For 10 crystals of three elements we calculated the Fermi velocity and density of states near the Fermi level with LDA, using SIESTA 5.4.2. The results are collected in the table below. The structures were not relaxed in this step but had already been optimised with r2SCAN. The mean atomic mass given in the table is derived from the composition alone and is not a result of the calculations.

```
crystal  structure  mean Fermi velocity (×10⁵ m/s)  DOS within 0.2 eV of the Fermi level (states/eV per atom)  mean atomic mass (u)
CoPtO2        R-3m                             5.2                                                      0.215                    72
IrRuSi2     P4/mmm                             3.5                                                      0.650                    87
WMoN2         R-3m                             4.9                                                      0.755                    77
CoCu2Sn    Heusler                             3.6                                                      0.862                    76
CuRuMo2       P4mm                             2.5                                                      1.040                    89
CoPtMo2       P3m1                             3.3                                                      1.050                   111
Mg2PdPt    Heusler                             8.0                                                      0.357                    88
Ta2CN         P3m1                             3.6                                                      0.617                    97
CoCuSn2      P-3m1                             5.4                                                      0.663                    90
TiNbRu2    Heusler                             3.0                                                      1.083                    86
```

Mg2PdPt shows the highest Fermi velocity (8.0 ×10⁵ m/s) and CuRuMo2 the lowest (2.5 ×10⁵ m/s). A higher density of states near the Fermi level is, on the whole, accompanied by a lower Fermi velocity. This tendency is not without exceptions. WMoN2 has a higher density of states near the Fermi level than IrRuSi2 (0.755 states/eV per atom against 0.650 states/eV per atom), yet its Fermi velocity is higher (4.9 ×10⁵ m/s against 3.5 ×10⁵ m/s). Averaged over the 3 crystals that contain ruthenium, the Fermi velocity is 3.0 ×10⁵ m/s. For the other crystals the mean is 4.9 ×10⁵ m/s.